## Computed effective electron mass and band gap of crystals of three elements

This table holds calculated effective electron mass and band gap for 8 crystals of three elements. The calculations used SCAN and were run in VASP. For the structures, I used the result of a relaxation with HSE06 done before these runs. Mean atomic masses are taken from the formulas and are not calculated results.

```json
[
  {"crystal": "Nb2MoO8 (Cmm2)", "electron mass (mₑ)": 1.482, "band gap (eV)": 1.735, "mean atomic mass (u)": 37.25},
  {"crystal": "K3SbO4 (P-43n)", "electron mass (mₑ)": 0.491, "band gap (eV)": 3.198, "mean atomic mass (u)": 37.88},
  {"crystal": "CsPbBr3 (cubic perovskite)", "electron mass (mₑ)": 0.225, "band gap (eV)": 2.003, "mean atomic mass (u)": 115.96},
  {"crystal": "YVO4 (I4_1/amd)", "electron mass (mₑ)": 1.150, "band gap (eV)": 3.349, "mean atomic mass (u)": 33.97},
  {"crystal": "RbPbBr3 (cubic perovskite)", "electron mass (mₑ)": 0.222, "band gap (eV)": 1.983, "mean atomic mass (u)": 106.48},
  {"crystal": "Mg2PN3 (Cmc2_1)", "electron mass (mₑ)": 0.399, "band gap (eV)": 4.314, "mean atomic mass (u)": 20.27},
  {"crystal": "TaTlF8 (Amm2)", "electron mass (mₑ)": 0.482, "band gap (eV)": 2.059, "mean atomic mass (u)": 53.73},
  {"crystal": "GaCuS2 (R-3m)", "electron mass (mₑ)": 0.315, "band gap (eV)": 0.877, "mean atomic mass (u)": 49.35}
]
```

Where the effective electron mass is larger, the mean atomic mass is mostly lower. Nb2MoO8 does not follow this: its effective electron mass is larger than that of Mg2PN3 (1.482 mₑ against 0.399 mₑ), yet its mean atomic mass is higher (37.25 u against 20.27 u). The effective electron mass is largest for Nb2MoO8 (1.482 mₑ) and smallest for RbPbBr3 (0.222 mₑ). I split the table into the 3 crystals that contain oxygen and the others. The mean effective electron mass is 1.041 mₑ in the first group and 0.329 mₑ in the second.